### Calculated band gaps for crystals that contain scandium

For 9 crystals that contain scandium, the table gives the band gaps as calculated with PBEsol using SIESTA. The column of mean atomic mass is taken from the formula of each crystal.

| crystal | band gap (eV) | mean atomic mass (u) |
|---|---|---|
| Sc2ZnSnO6 (P-6m2) | 0.42 | 37 |
| Sc2AlBiO6 (P-6m2) | 1.89 | 42 |
| ScAlIn2N4 (I-4m2) | 0.77 | 45 |
| LaScO3 (P6_3/mmc) | 3.23 | 46 |
| Y2ScInN4 (P2/m) | 0.69 | 49 |
| Y2Sc2Si3 (P-6m2) | 0.00 | 50 |
| Sc2GeTe2Se2 (I-4m2) | 0.00 | 82 |
| ScTe (NiAs type) | 0.00 | 86 |
| ScTa (Pmmn) | 0.00 | 113 |

A mean band gap of 1.85 eV holds for the 3 crystals that contain oxygen, and one of 0.24 eV for the others. In most cases, a crystal with a larger band gap has a lower mean atomic mass. One exception is LaScO3. It has a larger band gap than Sc2ZnSnO6, 3.23 eV against 0.42 eV, but a higher mean atomic mass, 46 u against 37 u. Band gaps calculated with PBEsol are usually smaller than measured ones.